## Band gaps of crystals of space group Cm

This file holds band gaps for 10 crystals of space group Cm. The values come from mBJ calculations run in VASP. Before these calculations, all structures had been relaxed with PBEsol. Unlike the other values, the mean atomic mass does not come from the calculations. It is fixed by the formula.

| crystal | band gap (eV) | mean atomic mass (u) |
|---|---|---|
| Al7InN8 | 3.549 | 25.98 |
| In2Sb2Te5Se | 0.000 | 119.01 |
| YSc4AlInN7 | 1.629 | 36.33 |
| GaBAsN | 1.625 | 42.37 |
| CsK3S6 | 2.441 | 44.26 |
| CdSnO3 | 1.912 | 55.82 |
| Mg3Zn2SnO6 | 2.094 | 34.86 |
| AlGaIn3Sb5 | 0.715 | 105.00 |
| Si5Ge5SnC | 0.678 | 52.86 |
| AlGaIn3As5 | 1.072 | 81.58 |

Among these crystals, the band gap of Al7InN8 is largest, at 3.549 eV. The band gap of In2Sb2Te5Se is smallest, at 0.000 eV. As a rule of thumb, a higher mean atomic mass comes with a smaller band gap in this table. Some crystals do not follow it. One exception is CsK3S6. It has a higher mean atomic mass than YSc4AlInN7 (44.26 u against 36.33 u), but its band gap is larger (2.441 eV against 1.629 eV).

The calculations cannot tell whether each crystal can be made. Some of them are known only from calculations.